# Densities of states near the Fermi level calculated for crystals of space group Pmm2

The following table reports calculated densities of states near the Fermi level for 8 crystals of space group Pmm2, obtained with SCAN in VASP. Prior to these calculations, the crystal structures were relaxed with PBE. The column for the mean atomic mass contains values derived from the chemical formulae, not from the calculations.

| crystal | DOS within 0.2 eV of the Fermi level (states/eV per atom) | mean atomic mass (u) |
|---|---|---|
| Ta3NbN4 | 0.035 | 86.5 |
| TaWCN | 0.086 | 97.7 |
| TaMoCN | 0.108 | 75.7 |
| AlGaAsN | 0.140 | 46.4 |
| TaCrCN | 0.186 | 64.7 |
| Ta2Nb2TeC2S | 0.342 | 91.4 |
| HfTa3Si4 | 0.400 | 104.2 |
| CrNi6Mo | 0.925 | 62.5 |

The density of states near the Fermi level and the mean atomic mass vary largely independently of one another in the present data. Separating the 5 crystals that contain nitrogen from the rest gives mean values of the density of states near the Fermi level of 0.111 states/eV per atom and 0.556 states/eV per atom, respectively.